Table of distance to the site's neighbours and change in volume per atom for point defects in crystals that contain sulfur

Below are 6 point defects in crystals that contain sulfur. The distance to the site's neighbours and change in volume per atom in the table come from AM05 calculations run in VASP.

| crystal | crystal structure | defect | mean distance to neighbours (Å) | change in volume (%) |
|---|---|---|---|---|
| Ni3Pb2S2 | R-3m | Zn-doped, cell of 28 atoms | 2.2472 | 1.9 |
| Li2GePbS4 | I-42m | Al-doped, cell of 32 atoms | 2.2474 | 0.2 |
| Cd3SeS2 | P3m1 | 16.7% Ga | 2.4950 | −1.3 |
| ZnS | zinc blende | Bi-doped, cell of 32 atoms | 2.5960 | 3.1 |
| HgS | zinc blende | Pb-doped, cell of 32 atoms | 2.7924 | 1.9 |
| Mg3Pb4Se4S3 | R3m | 25% Sn | 2.9511 | −1.0 |

Bi-doped ZnS has the largest change in volume per atom in the table at 3.1 %, and Cd3SeS2 with 16.7% Ga the smallest change in volume per atom at −1.3 %. The distance to the site's neighbours does not follow the change in volume per atom in any clear way across these crystals.